Using SevenNet-l3i5 in SevenNet, we obtained the change in volume per atom, substitution energy and distance to the site's neighbours of 12 zinc-doped crystals that contain nitrogen. The table shows them.

<table>
<tr><th>crystal</th><th>crystal structure</th><th>defect</th><th>change in volume (%)</th><th>substitution energy (eV)</th><th>mean distance to neighbours (Å)</th></tr>
<tr><td>Sc3AlN</td><td>Pm-3m</td><td>Zn-doped, cell of 35 atoms</td><td>-0.334</td><td>0.5</td><td>3.1506</td></tr>
<tr><td>Sc2InN3</td><td>P-3m1</td><td>Zn-doped, cell of 36 atoms</td><td>-1.479</td><td>0.2</td><td>2.2991</td></tr>
<tr><td>MgSiN2</td><td>R-3m</td><td>Zn-doped, cell of 28 atoms</td><td>0.418</td><td>2.2</td><td>2.2044</td></tr>
<tr><td>NaLiN2O6</td><td>R-3</td><td>Zn-doped, cell of 40 atoms</td><td>-1.389</td><td>1.7</td><td>2.1404</td></tr>
<tr><td>YGa2N3</td><td>P3m1</td><td>Zn-doped, cell of 24 atoms</td><td>0.430</td><td>1.6</td><td>2.1158</td></tr>
<tr><td>InN</td><td>wurtzite</td><td>Zn-doped, cell of 36 atoms</td><td>-1.379</td><td>0.8</td><td>2.0928</td></tr>
<tr><td>SiN2</td><td>Pa-3</td><td>Zn-doped, cell of 48 atoms</td><td>0.847</td><td>3.0</td><td>2.0706</td></tr>
<tr><td>Al3InN4</td><td>P-43m</td><td>Zn-doped, cell of 32 atoms</td><td>-1.150</td><td>0.4</td><td>2.0566</td></tr>
<tr><td>Ga3InN4</td><td>P-43m</td><td>Zn-doped, cell of 32 atoms</td><td>-1.645</td><td>0.2</td><td>2.0457</td></tr>
<tr><td>GaAlN2</td><td>Cm</td><td>Zn-doped, cell of 32 atoms</td><td>0.714</td><td>2.0</td><td>2.0312</td></tr>
<tr><td>ScAlInN3</td><td>P3m1</td><td>Zn-doped, cell of 36 atoms</td><td>-1.683</td><td>0.6</td><td>2.0258</td></tr>
<tr><td>AlBN2</td><td>Pmc2_1</td><td>Zn-doped, cell of 64 atoms</td><td>2.102</td><td>2.2</td><td>1.9992</td></tr>
</table>

Crystals with a higher substitution energy tend to have a larger change in volume per atom. Zn-doped NaLiN2O6 and Zn-doped Sc3AlN go against this trend. The substitution energy of Zn-doped NaLiN2O6 is higher (1.7 eV against 0.5 eV). Yet its change in volume per atom is smaller: -1.389 % against -0.334 %. For the 5 crystals that contain indium, the substitution energy averages 0.4 eV. The remaining crystals average 1.9 eV.

All defects are neutral. Their energies refer to atoms exchanged with the pure elements.